The table below lists 6 crystals of three elements. For each crystal it gives the density, formation energy and mean nearest-neighbour distance. All values were calculated with PBEsol+SOC in VASP 6.6.1.

| crystal | density (g/cm³) | formation energy (eV/atom) | mean nearest-neighbour distance (Å) |
|---|---|---|---|
| HfMoN2 (P-3m1) | 11.8 | -1.0631 | 2.21 |
| ZrHfN2 (P4/mmm) | 10.7 | -1.9628 | 2.26 |
| ScAuSn (half-Heusler) | 9.1 | -0.8423 | 2.78 |
| Ti3InC (Pm-3m) | 6.1 | -0.6269 | 2.27 |
| Mg4As2Se (P-6m2) | 2.9 | -0.5782 | 2.54 |
| Mg4As2S (P-6m2) | 2.5 | -0.6355 | 2.50 |

- Let us start with the formation energy. Mg4As2Se has the highest formation energy in the table, at -0.5782 eV/atom. ZrHfN2 has the lowest, at -1.9628 eV/atom.
- The formation energy and the density tend to move in opposite directions. Where the formation energy is higher, the density is usually lower. A few crystals may not follow this.
- Here is one exception. The formation energy of HfMoN2 is -1.0631 eV/atom, and that of ZrHfN2 is -1.9628 eV/atom. So HfMoN2 has the higher formation energy. But the density of HfMoN2 is higher: 11.8 g/cm³, compared with 10.7 g/cm³ for ZrHfN2.